Calculations with r2SCAN in the unnamed plane-wave code gave the density and density of states near the Fermi level of the 14 crystals that contain germanium listed here.

| crystal | structure | density (g/cm³) | DOS within 0.2 eV of the Fermi level (states/eV per atom) |
|---|---|---|---|
| NbSi3Ge2C2 | P3m1 | 4.47 | 0.31 |
| Si2GeC | P-4m2 | 3.88 | 0.11 |
| Si2Ge3C | P3m1 | 4.38 | 0.10 |
| Hf2V2SiGe | P4mm | 9.61 | 0.39 |
| ZrSi3Ge2C2 | P3m1 | 4.72 | 0.25 |
| CdGeSbP | R3m | 5.13 | 0.47 |
| Si3Ge2Sn2C3 | R3m | 4.98 | 0.07 |
| SnGeSiC | R3m | 5.19 | 0.02 |
| LaNi2Ge2 | I4/mmm | 7.70 | 0.75 |
| NbNiSi2Ge2 | C2 | 6.66 | 0.56 |
| CuGeAsSe | R3m | 5.54 | 0.13 |
| Ni5GeAs | P4/mmm | 8.78 | 0.58 |
| BaMgAgGe2 | I-4m2 | 5.83 | 0.26 |
| Mn2HgIr4Ge | R-3m | 16.22 | 0.49 |

At 0.75 states/eV per atom, LaNi2Ge2 showed the highest density of states near the Fermi level of the table. SnGeSiC showed the lowest density of states near the Fermi level, at 0.02 states/eV per atom. Crystals with a higher density mostly had a higher density of states near the Fermi level as well. SnGeSiC and NbSi3Ge2C2 did not follow this tendency. SnGeSiC had the higher density of the two (5.19 g/cm³ against 4.47 g/cm³), but its density of states near the Fermi level of 0.02 states/eV per atom was lower than the 0.31 states/eV per atom of NbSi3Ge2C2.